Computed elastic constant C11, shear modulus and elastic constant C44 of selected crystals of three elements

Below are the elastic constant C11, shear modulus and elastic constant C44 of 8 crystals of three elements. All values were calculated with rigid-ion Morse in LAMMPS 22 Jul 2025.

| crystal | structure | C11 (GPa) | shear modulus (GPa) | C44 (GPa) |
|---|---|---|---|---|
| Mg4Zn3O7 | R-3m | 321.6 | 105.8 | 102.1 |
| ScAlO3 | R3c | 408.3 | 106.2 | 95.7 |
| Mg4MnO5 | R-3m | 286.4 | 94.9 | 93.8 |
| Mg2SnO4 | spinel | 173.5 | 49.0 | 91.1 |
| MgZn4O5 | I-4m2 | 216.3 | 36.2 | 66.1 |
| Sr3TiO5 | I4/mcm | 97.1 | 35.6 | 43.8 |
| Ba3Zr2O7 | I4/mmm | 304.9 | 66.7 | 39.1 |
| CaZn2O3 | I-4m2 | 169.8 | 9.5 | 1.9 |

Crystals with a higher shear modulus mostly have a higher elastic constant C44 as well. Ba3Zr2O7 goes against this tendency: its shear modulus is higher than that of MgZn4O5 (66.7 GPa against 36.2 GPa), yet its elastic constant C44 is lower (39.1 GPa against 66.1 GPa). The highest elastic constant C44 belongs to Mg4Zn3O7, at 102.1 GPa, while CaZn2O3 has the lowest, at 1.9 GPa. For the 4 crystals that contain magnesium, the mean elastic constant C44 comes to 88.3 GPa. The remaining crystals have a mean of 45.1 GPa.